## Results for crystals of space group R3 that contain tin: calculated band gap, density, formation energy and volume per atom

This table reports calculated band gap, density, formation energy and volume per atom for 21 crystals of space group R3 that contain tin. All values come from PBEsol calculations performed in the unnamed code.

```
crystal        band gap (eV)  density (g/cm³)  formation energy (eV/atom)  volume per atom (Å³)
Si13Sn                 0.474             2.75                        0.03                  20.9
Mg2GeSnS6              1.075             3.63                       -0.75                  19.8
Mg2SiSnO6              3.542             4.83                       -2.46                  10.0
Mg2GeSnSe6             0.000             5.10                       -0.58                  23.2
Sr2CaGa3Sn3H3          0.400             5.24                       -0.49                  20.7
SrSnSb                 0.000             5.27                       -0.46                  34.5
CaMgSn2O6              2.731             5.39                       -2.24                  12.3
MgZnGeSnO6             2.347             5.88                       -1.90                  10.6
BaCe2SnO6              1.452             6.26                       -2.80                  16.8
SrZnSn2O6              1.703             6.30                       -1.91                  12.8
Cu2GeSnO6              0.000             6.67                       -1.16                  10.3
Ce2SnPbO6              1.272             7.14                       -2.41                  16.3
LiSn2BiO6              2.002             7.26                       -1.61                  12.6
Cd2GeSnO6              0.870             7.49                       -1.45                  11.4
HfZn2SnO6              2.352             7.61                       -2.07                  11.4
CoNi3Sn4               0.000             9.45                       -0.07                  15.6
CuAgAu4Sn6             0.000            10.59                       -0.15                  21.8
FeIr3Sn4               0.000            13.59                       -0.02                  16.9
CoIr3Sn4               0.000            13.76                       -0.07                  16.7
Ir3RuSn4               0.000            13.99                       -0.08                  17.1
PtIr3Sn4               0.000            14.50                       -0.15                  17.8
```

Si13Sn shows the highest formation energy in the set, 0.03 eV/atom, while the lowest formation energy, -2.80 eV/atom, is found for BaCe2SnO6. On the whole, a higher formation energy is accompanied by a smaller band gap. One departure from the trend concerns Si13Sn and Mg2GeSnSe6. With 0.03 eV/atom against -0.58 eV/atom, Si13Sn has the higher formation energy, but its band gap (0.474 eV) is larger than that of Mg2GeSnSe6 (0.000 eV). The tendency is also not borne out by MgZnGeSnO6 and Ce2SnPbO6. In this case the crystal with the higher formation energy, MgZnGeSnO6 at -1.90 eV/atom versus -2.41 eV/atom, has the larger band gap, 2.347 eV against 1.272 eV. Crystals that contain oxygen, 10 in number, show a mean formation energy of -2.00 eV/atom, while the others show -0.25 eV/atom. Band gaps calculated with PBEsol are usually smaller than measured ones.